The table below holds the mean nearest-neighbour distance, density, Poisson's ratio and transverse speed of sound for 13 crystals of two elements. All values are computed with PET-OMAD-S in UPET.

| crystal | structure | mean nearest-neighbour distance (Å) | density (g/cm³) | Poisson's ratio | transverse speed of sound (km/s) |
|---|---|---|---|---|---|
| Na2O | antifluorite | 2.40 | 2.420 | 0.247 | 3.5 |
| RbBr | CsCl type | 3.53 | 4.063 | 0.261 | 1.5 |
| SiSn | zinc blende | 2.60 | 4.529 | 0.272 | 2.6 |
| MgZn2 | cubic Laves | 2.71 | 5.404 | 0.279 | 2.5 |
| BaO | rock salt | 2.76 | 6.087 | 0.277 | 2.5 |
| LuAl2 | cubic Laves | 2.87 | 6.734 | 0.223 | 2.9 |
| Ag2Te | Cmce | 2.84 | 8.319 | 0.437 | 1.0 |
| RhSn2 | fluorite | 2.73 | 8.975 | 0.358 | 1.9 |
| LuN | rock salt | 2.33 | 12.372 | 0.148 | 3.4 |
| Pd3Pt | Cu3Au type | 2.74 | 14.615 | 0.393 | 1.9 |
| PtRh3 | Cu3Au type | 2.69 | 15.117 | 0.272 | 3.3 |
| Hf2Au | I4/mmm | 2.94 | 15.452 | 0.354 | 1.7 |
| Pt2Ge | I4/mmm | 2.53 | 15.613 | 0.370 | 1.8 |

As a rule, the transverse speed of sound is lower where the Poisson's ratio is higher, though not in every case. Against this tendency, the transverse speed of sound of MgZn2 (2.5 km/s) is higher than that of RbBr (1.5 km/s), although MgZn2 has a higher Poisson's ratio (0.279 against 0.261). The transverse speed of sound ranges from 1.0 km/s for Ag2Te up to 3.5 km/s for Na2O.